**Crystals that contain indium, calculated effective electron mass, effective hole mass and mean nearest-neighbour distance**

For 13 crystals that contain indium, the effective electron mass, effective hole mass and mean nearest-neighbour distance were calculated with revPBE+D3(BJ). The calculations were run in CP2K, and the results are collected in the table.

```json
[
  {"crystal": "Al2InSb2As", "structure": "P3m1", "electron mass (mₑ)": 0.06, "hole mass (mₑ)": 0.13, "mean nearest-neighbour distance (Å)": 2.571},
  {"crystal": "AlGaIn2O6", "structure": "R3", "electron mass (mₑ)": 0.23, "hole mass (mₑ)": 1.74, "mean nearest-neighbour distance (Å)": 1.967},
  {"crystal": "Ga4InN5", "structure": "I-4m2", "electron mass (mₑ)": 0.11, "hole mass (mₑ)": 0.29, "mean nearest-neighbour distance (Å)": 1.983},
  {"crystal": "Ga4InP5", "structure": "I-4m2", "electron mass (mₑ)": 0.15, "hole mass (mₑ)": 0.22, "mean nearest-neighbour distance (Å)": 2.371},
  {"crystal": "AlIn6P7", "structure": "R3m", "electron mass (mₑ)": 0.08, "hole mass (mₑ)": 0.18, "mean nearest-neighbour distance (Å)": 2.495},
  {"crystal": "AlGa2InS6", "structure": "R3", "electron mass (mₑ)": 0.12, "hole mass (mₑ)": 0.64, "mean nearest-neighbour distance (Å)": 2.383},
  {"crystal": "Ga4InAs3P2", "structure": "R3m", "electron mass (mₑ)": 0.05, "hole mass (mₑ)": 0.11, "mean nearest-neighbour distance (Å)": 2.411},
  {"crystal": "AlGaIn4As2P4", "structure": "Cm", "electron mass (mₑ)": 0.06, "hole mass (mₑ)": 0.14, "mean nearest-neighbour distance (Å)": 2.447},
  {"crystal": "AlInS3", "structure": "Cm", "electron mass (mₑ)": 0.36, "hole mass (mₑ)": 0.67, "mean nearest-neighbour distance (Å)": 2.395},
  {"crystal": "Al3In2As3P2", "structure": "Imm2", "electron mass (mₑ)": 0.12, "hole mass (mₑ)": 0.22, "mean nearest-neighbour distance (Å)": 2.439},
  {"crystal": "AlGa2InAsP3", "structure": "Pm", "electron mass (mₑ)": 0.23, "hole mass (mₑ)": 0.21, "mean nearest-neighbour distance (Å)": 2.377},
  {"crystal": "AlGa3In2P6", "structure": "Cm", "electron mass (mₑ)": 0.15, "hole mass (mₑ)": 0.23, "mean nearest-neighbour distance (Å)": 2.373},
  {"crystal": "AlIn2AsP2", "structure": "Cm", "electron mass (mₑ)": 0.09, "hole mass (mₑ)": 0.19, "mean nearest-neighbour distance (Å)": 2.441}
]
```

When the crystals are compared by effective hole mass, those with the larger values are mostly found to have a smaller mean nearest-neighbour distance. AlInS3 and Ga4InP5 go against this. Although the effective hole mass of AlInS3 (0.67 mₑ) is larger than that of Ga4InP5 (0.22 mₑ), a larger mean nearest-neighbour distance is obtained for AlInS3: 2.395 Å against 2.371 Å. A further exception is seen for AlIn6P7 and Ga4InAs3P2, where AlIn6P7 has the larger effective hole mass (0.18 mₑ vs. 0.11 mₑ) while its mean nearest-neighbour distance, 2.495 Å, is larger than that of Ga4InAs3P2, 2.411 Å.